This section reports calculated defect formation energy and maximum shift of a host atom for 7 point defects in crystals that contain tellurium. All values were obtained with PET-OMat-S+D3(BJ) as implemented in UPET.

| crystal | crystal structure | defect | defect formation energy (eV) | max. shift of a host atom (Å) |
|---|---|---|---|---|
| Sb2Te3 | R-3m | Sb-on-Te antisite (6-fold site), +2% biaxial strain in the (0001) plane, cell of 35 atoms | 1.0 | 0.060 |
| Bi3SbTe6 | – | Te-on-Bi antisite (site 3 of 3), sheet, cell of 20 atoms | 1.1 | 0.089 |
| CdTe | wurtzite | H interstitial, cell of 37 atoms | 1.3 | 0.613 |
| Mo2TeSe3 | P3m1 | Cu interstitial, cell of 25 atoms | 1.4 | 0.096 |
| Sb6Te7Se2 | C2/m | Sb interstitial, cell of 31 atoms | 1.5 | 1.020 |
| Ga2TeS2 | I4_1md | Te vacancy, cell of 29 atoms | 2.1 | 1.503 |
| Li2GeTeO6 | R3 | Te-on-Li antisite (3-fold site), cell of 40 atoms | 5.6 | 0.328 |

Of the crystals in the table, the Te vacancy in Ga2TeS2 has the largest maximum shift of a host atom at 1.503 Å, and the Sb-on-Te antisite in Sb2Te3 the smallest at 0.060 Å. Crystals with a higher defect formation energy tend to have a larger maximum shift of a host atom as well, although the relation is not strict. Not every pair follows the trend, however. The Te-on-Li antisite in Li2GeTeO6 has a higher defect formation energy than the Sb interstitial in Sb6Te7Se2, with 5.6 eV compared with 1.5 eV, but its maximum shift of a host atom of 0.328 Å is smaller than the 1.020 Å of the Sb interstitial in Sb6Te7Se2. All defects are treated as neutral, and their energies refer to atoms exchanged with the pure elements.